### A table of point defects in crystals that contain titanium with their distance to the site's neighbours, change in volume per atom and maximum atomic spin moment

Below are 11 point defects in crystals that contain titanium. Their distance to the site's neighbours, change in volume per atom and maximum atomic spin moment come from r2SCAN calculations carried out in VASP 6.6.1.

```
crystal,crystal structure,defect,mean distance to neighbours (Å),change in volume (%),max. spin moment of an atom (μB)
SrLiTiH6,F-43m,"Zn-doped, cell of 36 atoms",1.84,-1.177,1.0
TiSiC2,P3m1,"Fe-doped, cell of 48 atoms",1.98,0.436,3.1
TiGeO4,P-42_1m,"Nb-doped, cell of 24 atoms",2.01,1.878,0.5
Ti3NbO8,Cmmm,"V-doped, cell of 24 atoms",2.03,-0.051,2.1
Ti2CS,P6_3/mmc,"Co-doped, cell of 32 atoms",2.06,-0.063,1.7
Ba4Zr2HfTiO12,I4mm,4.17% N,2.14,0.904,0.5
Mg2TiSiO6,R3,"Bi-doped, cell of 40 atoms",2.18,5.831,0.1
Ti2GaCuO6,R3,"Pd-doped, cell of 40 atoms",2.20,1.287,0.8
Y3TiO6,P-62m,16.7% P,2.27,10.821,0.0
TiVO3,R3c,12.5% Pb,2.43,3.213,2.4
TiO2,P6_222,16.7% Br,2.54,13.282,0.4
```

A larger distance to the site's neighbours tends to go with a larger change in volume per atom in this table. The tendency does not hold for Co-doped Ti2CS and Fe-doped TiSiC2. Although Co-doped Ti2CS has the larger distance to the site's neighbours, 2.06 Å compared with 1.98 Å, its change in volume per atom of −0.063 % is smaller than the 0.436 % of Fe-doped TiSiC2. The distance to the site's neighbours ranges from 1.84 Å for Zn-doped SrLiTiH6 to 2.54 Å for TiO2 with 16.7% Br. Of the crystals listed, 8 contain oxygen. Their mean distance to the site's neighbours is 2.23 Å, compared with 1.96 Å for the others.